Using SevenNet, the density and Poisson's ratio were calculated at the SevenNet-0+D3(BJ) level for 12 crystals of four elements, and the values are summarised in the following table.

```
crystal              density (g/cm³)  Poisson's ratio
NaPH4O5 (P2_1/m)                2.18             0.30
Al4TeSeS2 (P3m1)                3.28             0.30
SbI3Cl7F (P1)                   3.36             0.31
Mg2ZrSiO6 (R3)                  4.36             0.26
Ti2SiGeO8 (Imm2)                4.68             0.29
Al2GaInO6 (Cm)                  5.08             0.32
CuBSeS (I2_12_12_1)             5.11             0.37
Sc2Sb2Te3Se3 (Cm)               5.76             0.33
ScAlIn2O6 (C2/m)                5.89             0.30
Mg2HfGeO6 (R3)                  6.17             0.29
Zr2HfSiO8 (C2/m)                6.17             0.31
KLaHf2O6 (Pmm2)                 7.56             0.27
```

Values of the Poisson's ratio range from 0.26 for Mg2ZrSiO6 to 0.37 for CuBSeS. For the crystals in the table, the density and the Poisson's ratio appear to be unrelated. The mean Poisson's ratio is 0.33 for the 3 crystals that contain selenium and 0.29 for those that do not.